We calculated the formation energy and volume per atom of 14 crystals that contain arsenic with MACE-MPA-0 in MACE. The results are collected in the table below. Only the mean atomic mass does not come from the calculations. It is computed from the formula.

| crystal | formation energy (eV/atom) | volume per atom (Å³) | mean atomic mass (u) |
|---|---|---|---|
| Bi3As5Te6 (Pm) | -0.0498 | 30.5 | 126 |
| In6Sb2As3P (P3m1) | -0.0186 | 24.8 | 99 |
| GdCuAs2 (P4/nmm) | -0.8333 | 19.4 | 93 |
| SrPd2As2 (P4/nmm) | -0.7763 | 20.4 | 90 |
| In3BAs4 (Amm2) | 0.0304 | 25.4 | 82 |
| NbMoAs4 (P2/c) | -0.3942 | 17.5 | 81 |
| Ca3Ag3SbAsP (P-6) | -0.7241 | 22.5 | 75 |
| Fe3As (Pm-3n) | -0.0153 | 12.1 | 61 |
| Sc2AlAs3 (P-6m2) | -0.8358 | 20.3 | 57 |
| Mg3Ni3As4 (P-43m) | -0.2811 | 18.8 | 55 |
| AlGa3AsP3 (Cm) | -0.4541 | 21.5 | 50 |
| B6As3P2N (P3m1) | -0.0351 | 12.1 | 30 |
| Al4B4As3N5 (P3m1) | -0.3300 | 12.0 | 28 |
| Al2B2AsN3 (Amm2) | -0.4632 | 13.3 | 24 |

The volume per atom and the mean atomic mass tend to rise together: a larger volume per atom usually goes with a higher mean atomic mass. Compare AlGa3AsP3 and NbMoAs4. AlGa3AsP3 has the larger volume per atom, 21.5 Å³ against 17.5 Å³. Its mean atomic mass, however, is lower: 50 u against 81 u. Bi3As5Te6 has the largest volume per atom, 30.5 Å³. Al4B4As3N5 has the smallest, 12.0 Å³. The mean volume per atom is 12.5 Å³ for the 3 crystals that contain nitrogen and 21.2 Å³ for the crystals that do not.